I computed the Drude plasma energy and density of 9 elemental crystals at the SCAN level with VASP, and the table below summarizes the values.

```
crystal   Drude plasma energy (eV)  density (g/cm³)
V (bcc)                      8.404              6.4
Cr (bcc)                     7.364              7.8
Ta (bcc)                     9.390             17.2
Fe (hcp)                     7.000              9.5
Au (fcc)                     9.101             19.1
Nb (bcc)                     9.233              8.5
Rh (fcc)                    10.407             12.7
Ca (fcc)                     4.465              1.6
Pb (fcc)                     9.413             11.1
```

In this set, the density is highest for Au and lowest for Ca. There is a general tendency for the density to be higher when the Drude plasma energy is higher. For Pb and Au, the trend is reversed: Pb has the higher Drude plasma energy of the two (9.413 eV and 9.101 eV), but the density of Pb (11.1 g/cm³) is lower than that of Au (19.1 g/cm³).